## Computed formation energy and band gap for a set of crystals that contain magnesium

ABINIT calculations at the WC level supplied the formation energy and band gap of the 10 crystals that contain magnesium collected here.

```
crystal                    formation energy (eV/atom)  band gap (eV)
KMgF3 (cubic perovskite)                      −3.2879            7.1
LiMgPtSn (F-43m)                              −0.7044            0.0
MgAl (WC type)                                 0.0416            0.0
Ca2MgO3 (P-3m1)                               −2.9020            4.0
MgAl (R-3m)                                    0.0263            0.0
RbMgF3 (cubic perovskite)                     −3.2583            7.1
Ba2MgO3 (P-3m1)                               −2.3602            2.0
MgZn2O3 (P-3m1)                               −1.8355            2.0
CsMgF3 (cubic perovskite)                     −3.2013            6.9
MgAgF3 (cubic perovskite)                     −2.4285            1.9
```

Sorting the table by band gap reveals a broad trend: crystals with a larger band gap mostly have a lower formation energy. The rule does not hold for every pair. MgZn2O3 has a larger band gap than MgAgF3 (2.0 eV against 1.9 eV), yet a higher formation energy (−1.8355 eV/atom against −2.4285 eV/atom).